## Energy above the bulk, mean nearest-neighbour distance and effective electron mass of sheets that contain sulfur

This table holds the energy above the bulk, mean nearest-neighbour distance and effective electron mass of 12 sheets that contain sulfur. The numbers come from r2SCAN+D3(BJ) calculations run in VASP.

| crystal | form | energy above the bulk (J/m²) | mean nearest-neighbour distance (Å) | electron mass (mₑ) |
|---|---|---|---|---|
| TiPt2Se4S2 | 2 layers | 0.435 | 2.44 | 1.01 |
| MoTeS | single layer | 0.545 | 2.52 | 0.64 |
| Mo2SeS3 | 2 layers | 0.452 | 2.42 | 0.48 |
| Zr2Se3S | 2 layers | 0.350 | 2.62 | 0.45 |
| Ga2SeS | 4 layers | 0.276 | 2.39 | 0.43 |
| BiSbS3 | 2 layers | 0.272 | 2.53 | 0.32 |
| SiSeS | 3 layers | 0.346 | 2.37 | 0.26 |
| InS | 3 layers | 0.265 | 2.52 | 0.22 |
| GaInS2 | 3 layers | 0.270 | 2.43 | 0.21 |
| In4TeSeS2 | 2 layers | 0.234 | 2.58 | 0.21 |
| Ga4TeSeS2 | single layer | 0.260 | 2.42 | 0.21 |
| Sb4Te4SeS | 2 layers | 0.384 | 2.87 | 0.13 |

Sb4Te4SeS has the largest mean nearest-neighbour distance in the table, with 2.87 Å. SiSeS has the smallest mean nearest-neighbour distance, with 2.37 Å. Knowing the mean nearest-neighbour distance of a crystal in this table does not help you guess its effective electron mass. For TiPt2Se4S2 and GaInS2, the mean nearest-neighbour distance is close: 2.44 Å versus 2.43 Å. The effective electron mass is not close: 1.01 mₑ versus 0.21 mₑ.